**Crystals that contain barium and their minimum direct gap and volume per atom**

WC calculations performed in GPAW provide the minimum direct gap and volume per atom of the 9 crystals that contain barium collected here. Of the quantities in the table, the mean atomic mass alone is fixed by the formula and is not a calculated result.

| crystal | structure | mean atomic mass (u) | minimum direct gap (eV) | volume per atom (Å³) |
|---|---|---|---|---|
| BaSrTi2O6 | P4mm | 41.67 | 2.205 | 12.3 |
| BaLiF3 | cubic perovskite | 40.25 | 6.558 | 12.6 |
| BaSiF6 | R-3m | 34.93 | 7.663 | 13.0 |
| BaGeF6 | R-3m | 40.49 | 5.757 | 13.7 |
| BaTiF6 | R-3m | 37.40 | 4.636 | 14.1 |
| BaO | NiAs type | 76.66 | 2.389 | 20.2 |
| BaO | rock salt | 76.66 | 1.855 | 21.0 |
| BaBrF | P4/nmm | 78.74 | 4.689 | 24.7 |
| Ba3SeS2 | P-3m1 | 92.51 | 2.022 | 33.1 |

Among these crystals, BaSiF6 has the largest minimum direct gap (7.663 eV) and BaO (rock salt) the smallest minimum direct gap (1.855 eV). Minimum direct gap and mean atomic mass are negatively correlated in this set: crystals whose minimum direct gap is larger mostly have a lower mean atomic mass. This does not apply to every pair. BaBrF has a larger minimum direct gap than BaSrTi2O6 (4.689 eV and 2.205 eV) and nevertheless a higher mean atomic mass (78.74 u and 41.67 u). BaTiF6 and BaBrF have nearly the same minimum direct gap (4.636 eV and 4.689 eV) but clearly different mean atomic masses (37.40 u and 78.74 u).